### Comparing effective hole mass and band gap in crystals that contain antimony

This table collects calculated values for 6 crystals that contain antimony. The properties shown are effective hole mass and band gap, and every value comes from PBEsol+D3(BJ) calculations in GPAW 26.7.0. The crystal structures used here were relaxed beforehand with a different method, PBE+D3(BJ).

```
crystal              hole mass (mₑ)  band gap (eV)
CuSbBr2F2 (Pmn2_1)             2.02           0.86
Sb3AsO6 (P2_1)                 1.39           2.87
SbAsI6 (R3)                    0.93           1.83
In3SbSe4S2 (Cm)                0.52           0.38
Sb2Se3 (Pnma)                  0.40           0.72
Bi2Sb2Te2Se3S (R3m)            0.13           0.43
```

Of all the crystals in the table, Sb3AsO6 has the largest band gap, at 2.87 eV, and In3SbSe4S2 has the smallest band gap, at 0.38 eV. Comparing any two crystals in the table, the one with the larger band gap will usually have the larger effective hole mass too. This is a general pattern rather than a rule without exceptions. We can see an exception when we compare Sb3AsO6 with CuSbBr2F2. Sb3AsO6 has the larger band gap (2.87 eV against 0.86 eV), and yet its effective hole mass of 1.39 mₑ is smaller than the 2.02 mₑ of CuSbBr2F2. If we pick out the 3 crystals that contain selenium, their mean band gap comes to 0.51 eV. The others have a mean band gap of 1.85 eV.